# Table of volume per atom, density and formation energy for crystals that contain bromine

For 12 crystals that contain bromine we computed the volume per atom, density and formation energy at the PBE+D3(BJ) level in GPAW. The results are given in the following table.

| crystal | structure | volume per atom (Å³) | density (g/cm³) | formation energy (eV/atom) |
|---|---|---|---|---|
| Bi2I3Br3 | Cm | 39.38 | 5.5 | -0.8846 |
| GaInBiBr | P6_3mc | 33.23 | 5.9 | -0.2462 |
| InCuI2Br2 | P2/m | 29.79 | 5.5 | -0.6921 |
| AgHgIBr | P3m1 | 29.56 | 7.2 | -0.2566 |
| SnAsBr | P3m1 | 27.84 | 5.4 | -0.2829 |
| CuAsBr4 | C2/m | 26.06 | 4.9 | -0.4992 |
| Zn2AsBr | P3m1 | 25.37 | 4.7 | -0.2294 |
| CrBr2 | rutile | 25.24 | 4.6 | -0.8501 |
| Cu2SbBr | P3m1 | 23.41 | 5.8 | 0.0318 |
| PtPBr | P3m1 | 20.97 | 8.1 | -0.2887 |
| Ta2PdBr3N3 | Cm | 18.28 | 7.6 | -0.5014 |
| NbBrN | P-3m1 | 17.20 | 6.0 | -0.5483 |

We see no clear link between the formation energy and the density for these crystals. With formation energies of -0.4992 eV/atom and -0.5014 eV/atom, CuAsBr4 and Ta2PdBr3N3 are almost level, but the density separates them clearly: 4.9 g/cm³ against 7.6 g/cm³. Of all the crystals listed, Cu2SbBr has the highest formation energy at 0.0318 eV/atom, while Bi2I3Br3 has the lowest at -0.8846 eV/atom.